## Density and volume per atom of crystals that contain vanadium

The density and volume per atom of 13 crystals that contain vanadium are shown below. They were computed with Quantum ESPRESSO 7.5 at the vdW-DF3-opt2 level. The mean atomic mass comes from the formula alone, not from the calculations.

| crystal | structure | mean atomic mass (u) | density (g/cm³) | volume per atom (Å³) |
|---|---|---|---|---|
| TaV | P4/mmm | 115.9 | 12.4 | 15.6 |
| TaV | P4/nmm | 115.9 | 12.4 | 15.5 |
| TaV | CsCl type | 115.9 | 12.4 | 15.5 |
| VPt2 | Immm | 147.0 | 17.0 | 14.4 |
| VPdPt | Pmmn | 117.5 | 13.7 | 14.3 |
| VPdPt | Pmmm | 117.5 | 13.7 | 14.3 |
| VPd2 | Immm | 87.9 | 10.3 | 14.1 |
| VGa | Cmcm | 60.3 | 7.2 | 13.9 |
| V3MoSi2 | Fmm2 | 50.8 | 6.3 | 13.5 |
| V3Cr | Fm-3m | 51.2 | 6.8 | 12.6 |
| VCr | CsCl type | 51.5 | 7.1 | 12.1 |
| VCr3 | Fm-3m | 51.7 | 7.4 | 11.7 |
| VB | Cmcm | 30.9 | 5.7 | 9.0 |

Of the crystals in the table, TaV (P4/mmm) has the largest volume per atom, at 15.6 Å³. VB has the smallest, at 9.0 Å³. The table shows a tendency. The larger the volume per atom, the higher the mean atomic mass, in most cases. TaV (P4/mmm) and VPt2 are an exception. TaV (P4/mmm) has the larger volume per atom (15.6 Å³ against 14.4 Å³). Yet its mean atomic mass is lower, at 115.9 u against 147.0 u. The 3 crystals that contain tantalum have a mean volume per atom of 15.5 Å³. The others have a mean of 13.0 Å³.